Calculated shear modulus, static permittivity, effective electron mass and Debye temperature across crystals that contain silicon

The values of shear modulus, static permittivity, effective electron mass and Debye temperature in the table come from PBEsol calculations in VASP 6.6.1 on 12 crystals that contain silicon.

| crystal | structure | shear modulus (GPa) | static relative permittivity | electron mass (mₑ) | elastic Debye temperature (K) |
|---|---|---|---|---|---|
| SiGe2SnO8 | P2/m | 128 | 13.21 | 0.256 | 717 |
| Cd2SiGeP4 | I-4 | 39 | 14.17 | 0.236 | 356 |
| Si5SnN8 | F-43m | 185 | 13.55 | 0.465 | 977 |
| Si3Ge3N8 | C2 | 122 | 10.56 | 0.372 | 772 |
| CaSiN2 | I-42d | 78 | 14.85 | 1.305 | 700 |
| ScInSi2O7 | C2 | 67 | 9.80 | 0.521 | 585 |
| HfSi3C4 | Amm2 | 91 | 14.05 | 0.439 | 593 |
| Ag2SiF6 | Fm-3m | 9 | 10.10 | 0.472 | 185 |
| HfSiO4 | F-43m | 22 | 3.82 | 0.648 | 310 |
| ZrSi2GeO8 | C2/m | 137 | 30.70 | 0.831 | 812 |
| SnSiO4 | I4_1/amd | 90 | 11.97 | 0.270 | 615 |
| YTaSiGeO8 | I-4m2 | 87 | 13.73 | 1.640 | 562 |

Sorting by the shear modulus leaves the effective electron mass without any clear pattern.